# Band gap, formation energy and mean nearest-neighbour distance of crystals that contain barium

We calculated the band gap, formation energy and mean nearest-neighbour distance of 7 crystals that contain barium with TPSS. The calculations were run in VASP. The results are in the table. Unlike the other columns, the mean atomic mass is not calculated. It is taken from the formula.

```
crystal    structure  band gap (eV)  mean atomic mass (u)  formation energy (eV/atom)  mean nearest-neighbour distance (Å)
BaCaHf2O6       Amm2           3.80                 63.04                     -3.4036                                2.165
Ba2ScTaO6     P4/mmm           1.11                 59.66                     -3.2168                                2.179
BaCaTi2O6       Amm2           2.04                 36.91                     -3.1851                                2.062
BaCaSn2O6       Amm2           1.14                 51.08                     -2.2373                                2.165
BaAs2         P6/mmm           0.00                 95.72                     -0.8382                                2.960
BaAu2         P6/mmm           0.00                177.09                     -0.6518                                3.035
BaSi2      CdI2 type           0.00                 64.50                     -0.4097                                2.719
```

In most cases, a larger mean nearest-neighbour distance goes with a higher mean atomic mass. There may be exceptions. An exception is Ba2ScTaO6. Its mean nearest-neighbour distance is larger than that of BaCaHf2O6, at 2.179 Å against 2.165 Å. Its mean atomic mass is lower, though, at 59.66 u against 63.04 u. The mean nearest-neighbour distance is largest for BaAu2, at 3.035 Å. It is smallest for BaCaTi2O6, at 2.062 Å.